The bulk modulus and longitudinal speed of sound of crystals of four elements

We collect here the bulk modulus and longitudinal speed of sound of 10 crystals of four elements. SevenNet-0 calculations in SevenNet provide every value.

```
crystal	bulk modulus (GPa)	longitudinal speed of sound (km/s)
CaZn2CdO4 (Pm)	81.47	4.7
Ta3NbCr2C6 (P3)	219.25	5.4
MgZn3Cd2O6 (Cm)	114.98	5.4
Al2Ga4AsN5 (P3m1)	110.00	5.7
PdPt7Si7Ge (Pm)	138.86	3.8
ZrTaSiC (R3m)	167.32	5.5
TiCdSO2 (P4/mmm)	146.10	7.0
Mg3ZnS2O2 (Cmmm)	98.76	7.2
NbSb2O7F (Cmmm)	191.24	7.6
Ga6BiPO14 (R3m)	112.36	5.5
```

The bulk modulus ranges from 81.47 GPa for CaZn2CdO4 to 219.25 GPa for Ta3NbCr2C6. The longitudinal speed of sound varies from crystal to crystal without any evident link to the bulk modulus. A mean bulk modulus of 98.40 GPa characterizes the 3 crystals that contain zinc, while the remaining crystals average 155.02 GPa.